The table below lists the maximum atomic spin moments of 6 crystals of space group P2/m, calculated with PBE in CP2K. The geometries are taken from an earlier relaxation carried out with PBE+D3(BJ). The mean atomic mass needs no calculation of this kind, since it is fixed by the formula of each crystal.

| crystal | mean atomic mass (u) | max. spin moment of an atom (μB) |
|---|---|---|
| VCrS4 | 39 | 2.393 |
| ZrVS4 | 45 | 1.278 |
| VPtS4 | 62 | 1.503 |
| HfVSe4 | 91 | 1.657 |
| NbVSn2Te8 | 117 | 2.282 |
| VPtTe4 | 126 | 2.069 |

Plotted against each other, the maximum atomic spin moment and the mean atomic mass of these crystals scatter without a clear trend. Of the crystals in the table, VCrS4 has the largest maximum atomic spin moment, at 2.393 μB, and ZrVS4 has the smallest, at 1.278 μB.